This entry collects 10 point defects in crystals that contain silicon. For each one I list the outward shift of the neighbours and maximum shift of a host atom, calculated in UPET at the PET-OMat-S level.

| crystal | crystal structure | defect | mean outward shift of neighbours (Å) | max. shift of a host atom (Å) |
|---|---|---|---|---|
| WMo3Si4Ge4 | P4mm | Ge vacancy (next to 5 Ge, 4 Mo and 1 W), cell of 23 atoms | -0.042 | 0.172 |
| Ta2CoNiSi2 | R3m | Ni-on-Si antisite (next to 3 Co and 1 Ni), cell of 24 atoms | 0.093 | 0.108 |
| Si7Ge5 | Cm | Si vacancy (site 4 of 7), cell of 23 atoms | -0.148 | 0.365 |
| Si5SnC6 | P3m1 | C vacancy (site 2 of 6), cell of 47 atoms | 0.070 | 0.096 |
| Si2GeN4 | Pm | Ge-on-Si antisite (site 1 of 4), cell of 28 atoms | 0.080 | 0.084 |
| Si4Ge3Sn | P3m1 | Ge vacancy (next to 4 Ge), cell of 31 atoms | -0.170 | 0.292 |
| Si5Ge3Sn4 | Cm | Ge-on-Si antisite (site 2 of 5), cell of 36 atoms | 0.044 | 0.051 |
| ZrSiO4 | I4_1/amd | Si-on-Zr antisite, cell of 36 atoms | -0.004 | 0.360 |
| W4Si5Ge3 | Amm2 | Si vacancy (next to 1 Ge, 4 Si and 5 W), cell of 23 atoms | -0.018 | 0.188 |
| SiO2 | Fddd | Si vacancy, cell of 35 atoms | -0.032 | 0.772 |

I get the smallest outward shift of the neighbours for the Ge vacancy in Si4Ge3Sn (-0.170 Å) and the largest outward shift of the neighbours for the Ni-on-Si antisite in Ta2CoNiSi2 (0.093 Å). I see a tendency for the maximum shift of a host atom to be smaller where the outward shift of the neighbours is larger. Compare the Ni-on-Si antisite in Ta2CoNiSi2 and the Ge-on-Si antisite in Si5Ge3Sn4. The outward shift of the neighbours of the Ni-on-Si antisite in Ta2CoNiSi2 is larger (0.093 Å against 0.044 Å), and still its maximum shift of a host atom is larger (0.108 Å against 0.051 Å).